**Crystals that contain rhodium: basal-plane Drude plasma energy and c-axis product of resistivity and mean free path**

In this section we turn to 10 crystals that contain rhodium, whose basal-plane Drude plasma energy and c-axis product of resistivity and mean free path were calculated with PBEsol using the unnamed code and are set out in the table below. The mean atomic mass in the table is not a result of the calculations but follows directly from the chemical formula.

| crystal | mean atomic mass (u) | basal-plane Drude plasma energy (eV) | c-axis product of resistivity and mean free path (×10⁻¹⁶ Ω m²) |
|---|---|---|---|
| PtRh (P-3m1) | 149.00 | 7.4 | 5.6 |
| BaRh2As2 (I4/mmm) | 98.60 | 4.1 | 14.5 |
| PtRhRu2 (P4mm) | 125.03 | 8.7 | 6.7 |
| CaRh2P2 (I4/mmm) | 61.57 | 2.5 | 12.7 |
| RhRu (WC type) | 101.99 | 7.9 | 5.1 |
| Cu2Rh (CdI2 type) | 76.67 | 6.8 | 7.8 |
| NbRh (NiAs type) | 97.91 | 5.4 | 7.8 |
| TaCo2Rh (P4/mmm) | 100.43 | 4.6 | 9.3 |
| Cu2PtRh (I-4m2) | 106.27 | 4.3 | 12.3 |
| NbRhIr2 (P4/mmm) | 145.06 | 5.8 | 12.0 |

Comparing the basal-plane Drude plasma energy with the c-axis product of resistivity and mean free path, one finds that a higher basal-plane Drude plasma energy goes with a smaller c-axis product of resistivity and mean free path in most of the table. The tendency does not hold everywhere. Compared with CaRh2P2, BaRh2As2 has the higher basal-plane Drude plasma energy (4.1 eV against 2.5 eV) but a c-axis product of resistivity and mean free path that is larger, 14.5 ×10⁻¹⁶ Ω m² against 12.7 ×10⁻¹⁶ Ω m². The highest basal-plane Drude plasma energy in the table belongs to PtRhRu2 and the lowest to CaRh2P2, the two values being 8.7 eV and 2.5 eV.